Crystals that contain bromine and their band gaps

This table gives band gaps for 14 crystals that contain bromine. The values are not measured. They were calculated with PBEsol, using FLEUR MaX-R8.1. All structures had first been relaxed with r2SCAN. The properties were then calculated with another method. Unlike the other columns, the mean atomic mass is fixed by the formula and needs no calculation. A band gap from PBEsol is usually smaller than the measured band gap of the same crystal.

| crystal | band gap (eV) | mean atomic mass (u) |
|---|---|---|
| Rb2CuPbBr6 (Fm-3m) | 0.000 | 92.1 |
| TlHgBr3 (cubic perovskite) | 0.000 | 128.9 |
| RbHgBr3 (cubic perovskite) | 0.000 | 105.2 |
| Mg2SbBr (R-3m) | 0.000 | 62.6 |
| Cu3AgBr4 (Pm-3m) | 0.000 | 77.3 |
| Cs2CdPbBr6 (P4/mmm) | 0.683 | 106.5 |
| K4Br2O (I4/mmm) | 0.972 | 47.5 |
| Ba2BrN (R-3m) | 1.028 | 92.1 |
| CsGeI2Br (Pmmm) | 1.497 | 107.8 |
| RbPbBr3 (cubic perovskite) | 1.560 | 106.5 |
| CsPbBr2Cl (P4/mmm) | 1.608 | 107.1 |
| TlCu2Br3 (Cmcm) | 1.723 | 95.2 |
| PbBrCl (P4/nmm) | 2.453 | 107.5 |
| Li3BrO (Pm-3m) | 4.307 | 23.3 |

Knowing the band gap of a crystal in this table does not tell us much about its mean atomic mass.